The table covers 10 crystals that contain lithium. Its columns give the volume per atom and density, as calculated with SevenNet-l3i5 in SevenNet. Unlike the other values, the mean atomic mass follows directly from the formula.

| crystal | volume per atom (Å³) | density (g/cm³) | mean atomic mass (u) |
|---|---|---|---|
| Li5V4O8 (F-43m) | 9.27 | 3.861 | 21.6 |
| LiFeP2O7 (P2_1) | 12.23 | 2.921 | 21.5 |
| Li3P (Fm-3m) | 13.09 | 1.643 | 12.9 |
| LiZn (Fd-3m) | 14.68 | 4.090 | 36.2 |
| Li2S (antifluorite) | 15.62 | 1.628 | 15.3 |
| LiSbSO (R3m) | 16.48 | 4.452 | 44.2 |
| Li4Zn2SnPb (R-3m) | 17.46 | 5.759 | 60.6 |
| Li3Hg (Fm-3m) | 17.63 | 5.215 | 55.4 |
| Li4SnS3O (Cmc2_1) | 17.73 | 2.691 | 28.7 |
| LiLu2Pt (Heusler) | 20.42 | 11.219 | 138.0 |

The table shows a tendency. The larger the volume per atom, the higher the mean atomic mass, in most cases. Li3P goes against this tendency when set beside Li5V4O8. Its volume per atom is larger (13.09 Å³ against 9.27 Å³). Its mean atomic mass is lower (12.9 u against 21.6 u). Among these crystals, the volume per atom is largest for LiLu2Pt and smallest for Li5V4O8. The values are 20.42 Å³ and 9.27 Å³.